**Calculated volume per atom, Fermi velocity and density for crystals of three elements**

Table of volume per atom, Fermi velocity and density, calculated with rVV10 in VASP 6.6.1, covering 7 crystals of three elements. Unlike the other columns, the mean atomic mass follows from the formula alone.

```
crystal  structure  volume per atom (Å³)  mean Fermi velocity (×10⁵ m/s)  mean atomic mass (u)  density (g/cm³)
HfTeS         P3m1                  27.0                            3.23                 112.7              6.9
CdSnS2      P4/mmm                  23.3                            6.84                  73.8              5.3
Mn2PCl        P3m1                  20.9                            2.06                  44.1              3.5
TaNbSi        P3m1                  18.1                            4.92                 100.6              9.2
TaNbN         P3m1                  14.1                            5.77                  96.0             11.3
ZnCuO2        P4mm                  12.5                            5.04                  40.2              5.4
GaAgO2        R-3m                  11.9                            1.85                  52.4              7.3
```

CdSnS2 has the highest Fermi velocity, at 6.84 ×10⁵ m/s. GaAgO2 has the lowest, at 1.85 ×10⁵ m/s. Plotted against the Fermi velocity, the volume per atom would show no clear pattern for these entries.